## Point defects in crystals that contain arsenic: outward shift of the neighbours and maximum gap near the Fermi level

Below, 10 point defects in crystals that contain arsenic are compared by their outward shift of the neighbours and maximum gap near the Fermi level. Every entry is a calculated result, obtained with PBE+D3(BJ) in VASP.

```
crystal       crystal structure                                                               defect  mean outward shift of neighbours (Å)  max. gap near the Fermi level (eV)
Al2AsPO8                   P222                  O vacancy (next to 1 Al and 1 As), cell of 23 atoms                                  0.61                                3.61
AlAs                   wurtzite                                  As-on-Al antisite, cell of 36 atoms                                  0.13                                0.75
Be2SiGeAs4                  I-4                    Si-on-Be antisite (site 2 of 2), cell of 40 atoms                                  0.13                                0.42
HfAsI                      P3m1  I vacancy, −1% biaxial strain in the (0001) plane, cell of 26 atoms                                  0.06                                0.59
As2Te3                     C2/m                           Te vacancy (site 1 of 3), cell of 29 atoms                                  0.05                                0.24
As2S3                      C2/m                           As vacancy (6-fold site), cell of 29 atoms                                  0.00                                0.99
Sb2As2Te3Se3                 Cm                    As-on-Sb antisite (site 1 of 2), cell of 30 atoms                                 −0.09                                0.29
As2Se3                     C2/m                           Se vacancy (site 3 of 3), cell of 29 atoms                                 −0.11                                0.46
Al3SbAs2                   P3m1                          Al vacancy (next to 4 As), cell of 23 atoms                                 −0.21                                0.82
Si3As2O9                 P6_3/m                                         As vacancy, cell of 27 atoms                                 −0.22                                4.32
```

The outward shift of the neighbours ranges from −0.22 Å for the As vacancy in Si3As2O9 to 0.61 Å for the O vacancy in Al2AsPO8. There is no discernible relation between the maximum gap near the Fermi level and the outward shift of the neighbours in these data.